## Minimum direct gaps in crystals of three elements

The values in the following table are the minimum direct gaps of 13 crystals of three elements. I obtained them from B1WC calculations carried out in VASP. Before these calculations I relaxed the crystal structures with a different method, HSE06. Unlike the other columns, the mean atomic mass comes from the formula and not from any calculation.

| crystal | structure | minimum direct gap (eV) | mean atomic mass (u) |
|---|---|---|---|
| SiGeO4 | P2_1 | 5.6 | 27 |
| Ca2GeO4 | I4/mmm | 5.4 | 31 |
| ZnGa2O4 | spinel | 4.3 | 38 |
| CuScO2 | R-3m | 3.7 | 35 |
| VInO4 | I4_1/a | 3.2 | 38 |
| ScCuS2 | R-3m | 3.1 | 43 |
| ZrSiS4 | I4_1/amd | 2.8 | 41 |
| CdSnO3 | R-3 | 2.6 | 56 |
| GaCuS2 | R-3m | 2.5 | 49 |
| MgPb2S3 | Immm | 2.0 | 89 |
| MgCd2S3 | Immm | 1.7 | 58 |
| MgSn2S3 | Immm | 1.3 | 60 |
| Ge4Te3Se | Cm | 0.9 | 94 |

The largest minimum direct gap in the table belongs to SiGeO4 (5.6 eV), the smallest to Ge4Te3Se (0.9 eV). Where one crystal has a larger minimum direct gap than another, its mean atomic mass is usually lower.

ZnGa2O4 has a larger minimum direct gap than CuScO2 (4.3 eV against 3.7 eV), yet its mean atomic mass is higher: 38 u against 35 u. Taking only the 6 crystals that contain oxygen, I get a mean minimum direct gap of 4.1 eV. For the rest the mean is 2.0 eV.